# Minimum direct gaps across a set of crystals that contain rubidium

The table gives calculated values of the minimum direct gaps for 9 crystals that contain rubidium. The calculations were done in CP2K with LDA. Before these calculations, the crystal structures were relaxed with PBEsol, which is another method. It should be said that the mean atomic mass is taken from the formula and not from the calculations.

| crystal | structure | minimum direct gap (eV) | mean atomic mass (u) |
|---|---|---|---|
| RbInTe2 | I4/mcm | 1.2 | 114 |
| CsRb3Se6 | Cm | 0.8 | 86 |
| Rb2GeSe3 | C2/m | 1.3 | 80 |
| RbCl | rock salt | 4.6 | 60 |
| Rb2TiCl6 | Fm-3m | 2.0 | 48 |
| Rb3As5O9 | P31m | 2.9 | 46 |
| Rb2SnF6 | P-3m1 | 5.1 | 45 |
| Rb2CaZnF6 | P4/mmm | 5.6 | 39 |
| Rb2CaH4 | I4/mmm | 2.9 | 31 |

On the whole, the mean atomic mass tends to be lower where the minimum direct gap is larger. An exception is Rb2SnF6: its minimum direct gap is larger than that of Rb2CaH4 (5.1 eV against 2.9 eV), yet its mean atomic mass is higher (45 u against 31 u). The largest minimum direct gap is found for Rb2CaZnF6 and the smallest for CsRb3Se6, with values of 5.6 eV and 0.8 eV.